The table lists 8 single layers with their effective electron mass, mean nearest-neighbour distance and effective hole mass. All values were calculated with SCAN in VASP 6.6.1.

\begin{tabular}{lrrr}
\hline
crystal & electron mass (mₑ) & mean nearest-neighbour distance (Å) & hole mass (mₑ) \\
\hline
BN & 0.934 & 1.442 & 0.639 \\
AlN & 0.532 & 1.790 & 1.471 \\
GaN & 0.244 & 1.839 & 1.187 \\
AlGaIn2Te2Se2 & 0.199 & 2.570 & 0.254 \\
AlGaTl2Te2Se2 & 0.182 & 2.546 & 0.255 \\
Bi2Sb2Te4SeS & 0.105 & 2.964 & 0.425 \\
Sb2Te3 & 0.103 & 2.911 & 0.521 \\
BiSbTe2Se & 0.103 & 2.992 & 0.478 \\
\hline
\end{tabular}

Crystals with a larger mean nearest-neighbour distance tend to have a smaller effective electron mass. The rule is not strict. Compare AlGaIn2Te2Se2 and AlGaTl2Te2Se2. AlGaIn2Te2Se2 has the larger mean nearest-neighbour distance, 2.570 Å against 2.546 Å. But its effective electron mass, 0.199 mₑ, is larger than the 0.182 mₑ of AlGaTl2Te2Se2. The mean nearest-neighbour distance ranges from 1.442 Å for BN to 2.992 Å for BiSbTe2Se.